**Gap between filled and empty levels and defect formation energy of point defects in crystals that contain carbon**

I calculated the gap between filled and empty levels and defect formation energy of 12 point defects in crystals that contain carbon with PBE, using GPAW, and collect the results in the table below.

```
crystal   crystal structure                                     defect  gap between filled and empty levels (eV)  defect formation energy (eV)
Si5GeC4                 I-4           H interstitial, cell of 41 atoms                                      0.00                           1.8
Si4SnC5                 R3m          Cu interstitial, cell of 31 atoms                                      0.00                           5.3
Si6SnC                P-42m                C vacancy, cell of 31 atoms                                      0.00                           0.5
CaMgC4                   Cm          Mg interstitial, cell of 25 atoms                                      0.00                           1.6
GeC                wurtzite                C vacancy, cell of 47 atoms                                      0.00                           3.6
CaSc2CO2             I4/mmm                C vacancy, cell of 29 atoms                                      0.06                           1.4
SiC                     R3m  C vacancy (site 4 of 5), cell of 39 atoms                                      0.10                           3.9
Al4C3                  R-3m  C vacancy (6-fold site), cell of 48 atoms                                      0.28                           3.0
CaPbB4C4               I422        Ca-on-Pb antisite, cell of 40 atoms                                      0.43                          -3.7
K2PdC2                P-3m1                C vacancy, cell of 29 atoms                                      0.70                           4.0
GeSiC2                P-4m2        Ge-on-Si antisite, cell of 32 atoms                                      1.53                           1.3
KCaCO3F               P-6m2          Ca interstitial, cell of 29 atoms                                      1.62                           1.9
```

In this table I find no clear relation between the gap between filled and empty levels and the defect formation energy.

All defects are neutral, and their energies refer to atoms exchanged with the pure elements.